**Mean nearest-neighbour distance, maximum zone-centre phonon frequency without LO shift and band gap of crystals of space group R-3m**

For this part of the report we calculated the mean nearest-neighbour distance, maximum zone-centre phonon frequency without LO shift and band gap of 13 crystals of space group R-3m using r2SCAN+rVV10 in VASP, and the results are collected in the table.

```
crystal   mean nearest-neighbour distance (Å)  max. phonon at Γ, no LO shift (cm⁻¹)  band gap (eV)
HfNCl                                  2.3107                                 642.7          2.481
Bi2Te2S                                3.0194                                 202.4          0.562
NbSe2                                  2.6028                                 309.2          0.000
Sb2TeSe2                               2.8801                                 196.2          0.554
Ca2N                                   2.4205                                 422.6          0.000
FeCl2                                  2.4501                                 278.1          0.000
HfIN                                   2.4343                                 622.9          1.194
GaS                                    2.3315                                 368.7          1.941
Sb2Se3                                 2.8332                                 211.1          0.146
Bi2S3                                  2.7769                                 269.3          0.968
NbO2                                   2.0674                                 552.2          0.000
Bi2Se3                                 2.9002                                 183.0          0.589
TaS2                                   2.4684                                 381.1          0.000
```

When we compare the maximum zone-centre phonon frequency without LO shift with the mean nearest-neighbour distance, we see that a higher maximum zone-centre phonon frequency without LO shift usually comes with a smaller mean nearest-neighbour distance. One case that goes against this is HfIN compared with GaS. With a maximum zone-centre phonon frequency without LO shift of 622.9 cm⁻¹ against 368.7 cm⁻¹, HfIN has the higher maximum zone-centre phonon frequency without LO shift, but its mean nearest-neighbour distance of 2.4343 Å is larger than the 2.3315 Å of GaS. Looking at the maximum zone-centre phonon frequency without LO shift, the two ends are HfNCl (642.7 cm⁻¹) and Bi2Se3 (183.0 cm⁻¹). On average, the maximum zone-centre phonon frequency without LO shift is 562.7 cm⁻¹ for the 3 crystals that contain nitrogen and 295.1 cm⁻¹ for the rest.